### Crystals of space group Pmm2: calculated volume per atom and density

Calculations with PET-MAD-S 1.6, carried out in UPET, provide the volume per atom and density of the 17 crystals of space group Pmm2 listed below. It should be kept in mind that the mean atomic mass follows from the composition and was not calculated.

\begin{tabular}{lrrr}
\hline
crystal & volume per atom (Å³) & mean atomic mass (u) & density (g/cm³) \\
\hline
Ta3Nb3Ga2 & 17.259 & 120 & 11.56 \\
TaNb2VN4 & 10.337 & 59 & 9.51 \\
KYPt2Sb2 & 24.131 & 127 & 8.74 \\
Pb4Te2SeS & 31.695 & 149 & 7.83 \\
BaSrHfTiO6 & 13.412 & 55 & 6.78 \\
Sn2Pb2TeSeS2 & 29.732 & 115 & 6.44 \\
CdHgSeS & 27.502 & 106 & 6.40 \\
Zr3Hf2Ti3Si8 & 16.867 & 62 & 6.15 \\
GeSnTeSe & 28.860 & 99 & 5.72 \\
GaIn3Sb3As & 31.705 & 107 & 5.59 \\
AlGa7Sb8 & 28.988 & 93 & 5.33 \\
Ta3VS10 & 21.633 & 65 & 5.01 \\
In3AsP2 & 26.594 & 80 & 5.01 \\
SiGe2C & 16.732 & 46 & 4.60 \\
YGaH2S2 & 13.797 & 37 & 4.51 \\
ZrSi3Ge2C2 & 16.094 & 43 & 4.45 \\
Al2Ga4AsP5 & 20.732 & 47 & 3.76 \\
\hline
\end{tabular}

Of the crystals in the table, GaIn3Sb3As has the largest volume per atom, at 31.705 Å³, and TaNb2VN4 has the smallest, at 10.337 Å³. A tendency is apparent: where the volume per atom is larger, the mean atomic mass is usually higher as well. This does not hold for AlGa7Sb8 and Ta3Nb3Ga2. The volume per atom is 28.988 Å³ for AlGa7Sb8 and 17.259 Å³ for Ta3Nb3Ga2, whereas the mean atomic mass is 93 u for AlGa7Sb8 and 120 u for Ta3Nb3Ga2, so that the mean atomic mass of AlGa7Sb8 is lower. The 3 crystals that contain tellurium have a mean volume per atom of 30.096 Å³, compared with 20.413 Å³ for the remaining crystals.